# Computed cohesive energy and band gap for crystals of two elements

The values in the table below are the cohesive energy and band gap of 6 crystals of two elements, calculated with r2SCAN+rVV10 using the unnamed plane-wave code. The mean atomic mass is listed only for reference, since it follows from the formula rather than from the calculations.

| crystal | cohesive energy (eV/atom) | band gap (eV) | mean atomic mass (u) |
|---|---|---|---|
| WSe2 (P-6m2) | 5.2 | 1.21 | 114 |
| PbTe (Pnma) | 3.2 | 0.34 | 167 |
| CdS (Fm-3m) | 3.0 | 0.73 | 72 |
| Na2Te (antifluorite) | 2.7 | 2.64 | 58 |
| Li2O (antifluorite) | 4.0 | 5.72 | 10 |
| BaF2 (P6_3/mmc) | 5.5 | 6.55 | 58 |

The largest band gap belongs to BaF2 and the smallest band gap belongs to PbTe, with values of 6.55 eV and 0.34 eV. The band gap and the mean atomic mass broadly run against each other here, so that a larger band gap usually comes with a lower mean atomic mass. WSe2 and CdS go against the trend. With a band gap of 1.21 eV, WSe2 lies above CdS at 0.73 eV, while its mean atomic mass is higher, at 114 u against 72 u.